In this section I turn to 10 crystals that contain vanadium. Their maximum atomic spin moments, as listed below, come from calculations with PBEsol that I carried out in GPAW 26.7.0. The atomic positions and cell shapes are those obtained by an earlier relaxation with PBE. I have included the mean atomic mass for reference. It is taken from the formula, not computed.

| crystal | max. spin moment of an atom (μB) | mean atomic mass (u) |
|---|---|---|
| VWO4 (P2_1/c) | 1.661 | 49.8 |
| VWSb2 (P-3m1) | 1.450 | 119.6 |
| TiVO3 (R-3) | 1.293 | 29.4 |
| ZrV3O8 (P-4m2) | 1.077 | 31.0 |
| VO2 (P4_2/mnm) | 1.016 | 27.6 |
| TaNb2VS8 (Cmmm) | 0.992 | 56.2 |
| TiVO4 (Pmc2_1) | 0.974 | 27.1 |
| VCdN2 (R-3m) | 0.837 | 47.8 |
| BaSrV2S6 (P-6m2) | 0.767 | 51.9 |
| VW3Si5 (Imm2) | 0.730 | 82.5 |

No crystal in the table exceeds VWO4 in maximum atomic spin moment (1.661 μB), and none falls below VW3Si5 (0.730 μB). I can see no clear relation between mean atomic mass and maximum atomic spin moment in this table.